Crystals that contain scandium: calculated transverse speed of sound, volume per atom and longitudinal speed of sound

Consider the 17 crystals that contain scandium in the table below, whose transverse speed of sound, volume per atom and longitudinal speed of sound have been obtained from PET-OMat-S calculations run in UPET.

```
crystal                transverse speed of sound (km/s)  volume per atom (Å³)  longitudinal speed of sound (km/s)
Sc2FeBiO6 (Cm)                                    2.380                17.975                               4.518
ScAlP2 (R3m)                                      2.653                23.455                               6.152
ScIn3O6 (R3)                                      3.189                12.954                               6.195
ScAlInBP4 (Cm)                                    3.358                18.783                               5.896
ScCo3P2 (P6/mmm)                                  3.731                12.486                               6.866
Sc4Al3Ru (Im-3m)                                  3.779                18.453                               6.475
Sc3Al3Ga2In3BN12 (P3)                             3.813                12.557                               7.140
Sc3Al2InN6 (P31m)                                 3.903                13.331                               7.517
ScGa5N6 (Cm)                                      4.005                12.231                               7.123
Sc3AlIn2N6 (C2/m)                                 4.553                11.563                               7.735
Sc3GaC (Pm-3m)                                    4.554                18.032                               7.232
Y3Sc2AlN6 (P2/m)                                  4.574                12.691                               7.795
Sc2AlInN4 (P2/m)                                  4.606                11.177                               8.038
ScAl3Ga2N6 (P3m1)                                 4.716                11.651                               8.421
Sc2AlGaN4 (Pmmm)                                  5.519                10.509                               9.073
Sc5ZrN6 (C2/m)                                    5.772                11.612                               9.341
MgScB4 (Immm)                                     7.227                 9.832                              11.025
```

There is a general tendency for the volume per atom to be smaller in crystals whose longitudinal speed of sound is higher, even if not every pair follows it. One exception is Sc3Al2InN6 compared with ScCo3P2. Its longitudinal speed of sound of 7.517 km/s exceeds the 6.866 km/s of ScCo3P2, while its volume per atom of 13.331 Å³ is larger than the 12.486 Å³ of ScCo3P2.

The crystals ScAlP2 and ScIn3O6 have nearly the same longitudinal speed of sound, 6.152 km/s and 6.195 km/s, yet their volume per atom differs clearly: 23.455 Å³ against 12.954 Å³. Taking the 3 crystals that contain phosphorus as one group, we find a mean volume per atom of 18.241 Å³, and for all other crystals 13.183 Å³. The volume per atom is largest for ScAlP2, at 23.455 Å³, and smallest for MgScB4, at 9.832 Å³.